Band gap and effective hole mass of crystals that contain zirconium

Below are band gap and effective hole mass of 11 crystals that contain zirconium. The values come from PBE calculations run in Quantum ESPRESSO. The mean atomic mass column comes from the chemical formula, not from the calculations.

| crystal | structure | band gap (eV) | mean atomic mass (u) | hole mass (mₑ) |
|---|---|---|---|---|
| ZrTi3O8 | P2/m | 1.957 | 30.23 | 2.34 |
| ZrHf2SiO8 | P-4m2 | 1.762 | 50.36 | 1.47 |
| RbLaZrHfO6 | Cm | 3.252 | 59.01 | 1.42 |
| Ca3Zr2O7 | I4/mmm | 3.097 | 34.56 | 1.39 |
| ZrCoAs | half-Heusler | 1.218 | 75.03 | 1.23 |
| Zr3Sn3N8 | P-6 | 1.057 | 52.99 | 1.22 |
| BaSrZrSnO6 | Pmmm | 3.171 | 53.09 | 1.21 |
| Ba4Zr2Hf2S11O | I4/mmm | 0.651 | 72.87 | 0.62 |
| ZrTi2Pb3O9 | Cmm2 | 2.217 | 63.50 | 0.59 |
| Zr2Pb3O7 | I4/mmm | 2.122 | 76.34 | 0.57 |
| Zr3HfS8 | P-4m2 | 0.874 | 59.05 | 0.39 |

At the top of the effective hole mass range is ZrTi3O8 with 2.34 mₑ. At the bottom is Zr3HfS8 with 0.39 mₑ. Effective hole mass and mean atomic mass tend to move in opposite directions: where effective hole mass is larger, mean atomic mass is usually lower. An exception: ZrCoAs has a larger effective hole mass than Zr3HfS8 (1.23 mₑ, 0.39 mₑ), while its mean atomic mass of 75.03 u is higher than the 59.05 u of Zr3HfS8. ZrCoAs (1.23 mₑ) and BaSrZrSnO6 (1.21 mₑ) are close in effective hole mass, yet their mean atomic mass is 75.03 u and 53.09 u.

Not all of these crystals are known to be makeable. Some are purely hypothetical, and these calculations cannot tell which can be made.